### Computed density and formation energy of crystals of space group Cm

We calculated the density and formation energy of 8 crystals of space group Cm with revPBE+D3(BJ). The runs were done in CP2K 2026.2. The table below collects the results.

```
crystal,density (g/cm³),formation energy (eV/atom)
GaAlP2,3.317,-0.501
AlB2AsN2,2.797,-0.489
In6TeC3S2,5.759,0.319
GaIn2Sb2As,5.630,-0.080
GaIn2Sb2P,5.441,-0.082
Ge2SnPbAs2P2,6.769,0.025
GeSnAsP,6.036,-0.020
Al6As2PN3,3.612,-0.683
```

At 0.319 eV/atom, In6TeC3S2 shows the highest formation energy of the set. Al6As2PN3 shows the lowest, with -0.683 eV/atom. Crystals with a higher formation energy tend to have a higher density. The trend is not strict.

The trend does not hold for AlB2AsN2 and Al6As2PN3. AlB2AsN2 has a formation energy of -0.489 eV/atom, which is higher than the -0.683 eV/atom of Al6As2PN3. Its density of 2.797 g/cm³ is still lower than the 3.612 g/cm³ of Al6As2PN3. For the 3 crystals that contain aluminium, the formation energy averages -0.558 eV/atom. For the others, it averages 0.032 eV/atom.